**Crystals that contain indium, calculated density and mean nearest-neighbour distance**

For 11 crystals that contain indium, the density and mean nearest-neighbour distance were calculated with PBE+D3(BJ) in VASP. The values are given below.

```
crystal             density (g/cm³)  mean nearest-neighbour distance (Å)
Ga3In5Se6S2 (P3m1)              5.1                               2.5547
InSbI6 (R3)                     5.3                               2.9553
In8Te2Se5S (Pm)                 5.4                               2.6683
InB3SbN3 (Pmm2)                 3.3                               1.5985
AlGa4In3S8 (P3m1)               4.1                               2.4130
InSb3Te3Se3 (R3m)               6.4                               2.9085
Ga3InSe4 (P1)                   5.6                               2.5093
AlIn4SbAs2P2 (C2)               5.0                               2.5138
KInSeO (Pmm2)                   4.0                               2.3697
AlInTe3 (P6_3/mmc)              5.6                               2.7777
Ga3InSb4 (P3m1)                 5.5                               2.6818
```

A tendency is seen for the density to be higher in crystals whose mean nearest-neighbour distance is larger. An exception is InSbI6: its mean nearest-neighbour distance is larger than that of Ga3InSe4 (2.9553 Å against 2.5093 Å), yet its density is lower (5.3 g/cm³ against 5.6 g/cm³). The mean nearest-neighbour distance ranges from 1.5985 Å for InB3SbN3 to 2.9553 Å for InSbI6.